Table of net spin moments per atom for crystals that contain sulfur

Calculations with HSE06 in VASP supplied the net spin moments per atom shown below for 6 crystals that contain sulfur. The calculations start from structures relaxed beforehand with rVV10. The column of mean atomic mass is fixed by the formula of each crystal and is not a computed result.

| crystal | structure | mean atomic mass (u) | net moment per atom (μB) |
|---|---|---|---|
| CrSBr | Pmmn | 54.65 | 1.000 |
| MnGa2S4 | P-3m1 | 46.09 | 0.714 |
| Cr2SiGeS6 | R3 | 39.71 | 0.600 |
| TiGaS2Br2 | Pmm2 | 56.92 | 0.167 |
| Ga2CoS4 | P-3m1 | 46.66 | 0.143 |
| VSnS4 | P2/m | 49.65 | 0.035 |

The values give no sign of a systematic link between the mean atomic mass and the net spin moment per atom. Close agreement in mean atomic mass between MnGa2S4 and Ga2CoS4 (46.09 u against 46.66 u) is not matched in net spin moment per atom, where the values are 0.714 μB and 0.143 μB.